**Films with (11-20) faces: surface energy, work function and density of states near the Fermi level**

Below are surface energy, work function and density of states near the Fermi level of 9 films with (11-20) faces, calculated with r2SCAN using the unnamed plane-wave code.

| crystal | crystal structure | film | surface energy (J/m²) | work function (eV) | DOS within 0.2 eV of the Fermi level (states/eV per atom) |
|---|---|---|---|---|---|
| LaTiAl4(11-20) | P6/mmm | 6.7 Å | 1.160 | 3.936 | 0.6 |
| VMoN2(11-20) | P-6m2 | 5.6 Å | 2.498 | 3.877 | 0.6 |
| LaNiSnH2(11-20) | P6_3/mmc | 6.7 Å | 1.249 | 3.799 | 0.5 |
| SiSn2Pb(11-20) | R3m | 6.7 Å | 0.690 | 4.771 | 0.5 |
| Ta2CS(11-20) | R-3m | 8.1 Å | 2.145 | 4.095 | 0.5 |
| YNbN2(11-20) | P6_3/mmc | 6.3 Å | 2.389 | 3.072 | 0.4 |
| SrAlGe(11-20) | P-6m2 | 10.7 Å | 0.861 | 3.721 | 0.4 |
| Ti3AlN4(11-20) | P3m1 | 6.4 Å | 1.688 | 3.473 | 0.3 |
| SrPt2Si(11-20) | P6_222 | 4.1 Å | 1.241 | 3.052 | 0.3 |

- Of all entries, SiSn2Pb(11-20) has the largest work function (4.771 eV) and SrPt2Si(11-20) the smallest (3.052 eV).
- As a rule, the entries with a larger work function are also those with a higher density of states near the Fermi level.
- Compare SiSn2Pb(11-20) with VMoN2(11-20). SiSn2Pb(11-20) has the larger work function, 4.771 eV against 3.877 eV, and still its density of states near the Fermi level of 0.5 states/eV per atom is lower than the 0.6 states/eV per atom of VMoN2(11-20).